The table lists mean nearest-neighbour distance and density for 12 crystals that contain titanium. All values were calculated with SevenNet-l3i5+D3(BJ) in SevenNet.

| crystal | structure | mean nearest-neighbour distance (Å) | density (g/cm³) |
|---|---|---|---|
| HfTiSe4 | Pc | 2.57 | 7.1 |
| CaZrTiPbO6 | I-4 | 2.10 | 6.3 |
| Sr3HfTiO7 | I4mm | 2.13 | 6.0 |
| TiZn2SnO6 | R3 | 1.97 | 6.0 |
| CaTi2PbO6 | P4mm | 2.01 | 5.9 |
| Sr2TiSnO6 | Pmm2 | 2.11 | 5.6 |
| SrTiO3 | I4/mcm | 2.10 | 5.1 |
| Na2La2Ti3O10 | I4/mmm | 2.01 | 4.9 |
| SrCaTiMnO6 | Pmmm | 2.07 | 4.8 |
| CaTiO3 | P4mm | 1.99 | 3.8 |
| Ti2SN2 | Cmc2_1 | 1.97 | 3.1 |
| TiSiO4 | R-3m | 1.69 | 1.9 |

HfTiSe4 has the highest density in the table: 7.1 g/cm³. TiSiO4 has the lowest: 1.9 g/cm³. The trend is positive. A larger mean nearest-neighbour distance usually comes with a higher density. Not every pair fits. For SrCaTiMnO6, the mean nearest-neighbour distance is 2.07 Å, larger than the 1.97 Å of TiZn2SnO6. Its density of 4.8 g/cm³ is lower than the 6.0 g/cm³ of TiZn2SnO6.